**Results for crystals that contain aluminium: effective electron mass, band gap and Young's modulus**

The table below lists the effective electron mass, band gap and Young's modulus of 6 crystals that contain aluminium. I calculated all values with r2SCAN+D3(BJ)-ATM in the unnamed plane-wave code.

\begin{tabular}{lrrr}
\hline
crystal & electron mass (mₑ) & band gap (eV) & Young's modulus (GPa) \\
\hline
La2YAl3O9 (P-3m1) & 0.53 & 3.8 & 357.70 \\
ScAlO3 (R3c) & 3.16 & 5.3 & 281.45 \\
AlInO3 (R3c) & 0.32 & 3.2 & 278.02 \\
Li3Al2GaO6 (C2/m) & 0.54 & 6.2 & 262.21 \\
Al2SbAs (P3m1) & 0.14 & 1.0 & 94.87 \\
Al3Sb2As (P3m1) & 0.21 & 0.7 & 88.12 \\
\hline
\end{tabular}

In this table La2YAl3O9 has the highest Young's modulus, 357.70 GPa, and Al3Sb2As the lowest, 88.12 GPa. In most cases, the crystal with the higher Young's modulus also has the larger effective electron mass. I note an exception in La2YAl3O9 and ScAlO3: La2YAl3O9 has the higher Young's modulus (357.70 GPa, against 281.45 GPa for ScAlO3), while its effective electron mass of 0.53 mₑ is smaller than the 3.16 mₑ of ScAlO3. The Young's modulus is nearly the same for ScAlO3 and AlInO3 (281.45 GPa and 278.02 GPa), yet their effective electron masses differ clearly: 3.16 mₑ and 0.32 mₑ.